The table lists minimum direct gaps for 7 crystals of two elements, calculated with v2-sregTM in VASP. The crystal structures had been relaxed with HSE06 before these calculations. Mean atomic mass comes from the formula, not from the calculations.

| crystal | structure | minimum direct gap (eV) | mean atomic mass (u) |
|---|---|---|---|
| SiO2 | C222_1 | 5.607 | 20.03 |
| Si3N4 | P31c | 4.958 | 20.04 |
| SiS2 | C222_1 | 2.899 | 30.74 |
| SrS3 | Aea2 | 1.283 | 45.95 |
| SnO2 | rutile | 1.527 | 50.24 |
| SiSe2 | C222_1 | 2.195 | 62.01 |
| GaAs | wurtzite | 0.886 | 72.32 |

Of all entries, SiO2 reaches the largest minimum direct gap (5.607 eV), while GaAs has the smallest (0.886 eV). As a rule, the entries with higher mean atomic masses show smaller minimum direct gaps. The trend breaks for SiSe2 and SrS3. Although the mean atomic mass of SiSe2 is higher, at 62.01 u against 45.95 u, its minimum direct gap of 2.195 eV is larger than the 1.283 eV of SrS3. Going down the group gives a minimum direct gap that drops at each step: SiO2 5.607 eV, SiS2 2.899 eV, SiSe2 2.195 eV.